**Table of Young's modulus and bulk modulus for crystals of three elements**

Here we collect the Young's modulus and bulk modulus of 17 crystals of three elements. The values come from calculations with PBEsol, run in the unnamed code.

| crystal | Young's modulus (GPa) | bulk modulus (GPa) |
|---|---|---|
| Sn2CO6 (C2) | 38 | 31.6 |
| Ta2VN3 (Amm2) | 611 | 351.2 |
| TaNbP2 (Imm2) | 302 | 210.9 |
| Al3SbAs2 (I-4m2) | 89 | 64.9 |
| VWN2 (Imm2) | 618 | 385.7 |
| ThAl8Fe4 (I4/mmm) | 229 | 136.8 |
| TiSi5C6 (P3m1) | 226 | 210.7 |
| TiGa2Ag (P4/mmm) | 146 | 120.6 |
| Zr6TeSe5 (P-62m) | 189 | 124.8 |
| TiWN (P4/nmm) | 281 | 256.5 |
| Ge2Pb3C (P3m1) | 52 | 49.1 |
| LuPtBi (half-Heusler) | 117 | 103.6 |
| AlInP2 (P-6m2) | 45 | 73.8 |
| Al10WMo (P321) | 243 | 130.2 |
| CuRuMo2 (Cmmm) | 295 | 268.2 |
| Nb4CN2 (I4/mmm) | 403 | 286.1 |
| TiSnO4 (Pmmm) | 256 | 209.2 |

The bulk modulus tends to follow the Young's modulus. When the Young's modulus is higher, the bulk modulus is mostly higher. Al10WMo and TiSi5C6 break the pattern. The Young's modulus is 243 GPa for Al10WMo and 226 GPa for TiSi5C6. The bulk modulus is 130.2 GPa for Al10WMo and 210.7 GPa for TiSi5C6, so that of Al10WMo is lower. The mean Young's modulus is 478 GPa for the 4 crystals that contain nitrogen. It is 171 GPa for the remaining ones.